Computed maximum gap near the Fermi level, distance to the site's neighbours and change in volume per atom for zinc-doped crystals that contain nitrogen

Below are maximum gap near the Fermi level, distance to the site's neighbours and change in volume per atom of 9 zinc-doped crystals that contain nitrogen, calculated with r2SCAN using VASP 6.6.1.

\begin{tabular}{lrrrrr}
\hline
crystal & crystal structure & defect & max. gap near the Fermi level (eV) & mean distance to neighbours (Å) & change in volume (\%) \\
\hline
GaIn2N3 & P3m1 & Zn-doped, cell of 24 atoms & 0.34 & 2.0366 & -2.43 \\
GaInN2 & R3m & Zn-doped, cell of 28 atoms & 0.63 & 2.0132 & -2.22 \\
AlIn3N4 & P-43m & Zn-doped, cell of 32 atoms & 0.64 & 2.0532 & 1.08 \\
InAlN2 & P3m1 & Zn-doped, cell of 32 atoms & 1.22 & 2.0212 & -2.18 \\
CuCSN & P6\_3mc & Zn-doped, cell of 32 atoms & 1.45 & 1.9890 & 1.08 \\
ScAlInN3 & P3m1 & Zn-doped, cell of 24 atoms & 1.87 & 2.2130 & 1.36 \\
Si3N4 & P31c & Zn-doped, cell of 28 atoms & 4.59 & 1.9253 & 2.70 \\
MgSiN2 & R-3m & Zn-doped, cell of 28 atoms & 4.68 & 2.1637 & 0.35 \\
AlN & rock salt & Zn-doped, cell of 32 atoms & 5.31 & 2.1008 & 1.40 \\
\hline
\end{tabular}

Zn-doped Si3N4 tops the table in change in volume per atom with 2.70 %, while Zn-doped GaIn2N3 sits at the bottom with -2.43 %. The change in volume per atom and the maximum gap near the Fermi level tend to move together: larger change in volume per atom, larger maximum gap near the Fermi level. One exception is Zn-doped ScAlInN3. Its change in volume per atom is larger than that of Zn-doped MgSiN2 (1.36 % vs 0.35 %), but its maximum gap near the Fermi level is smaller (1.87 eV vs 4.68 eV). Averaged over the 5 crystals that contain indium, the change in volume per atom is -0.88 %, against 1.38 % for the rest.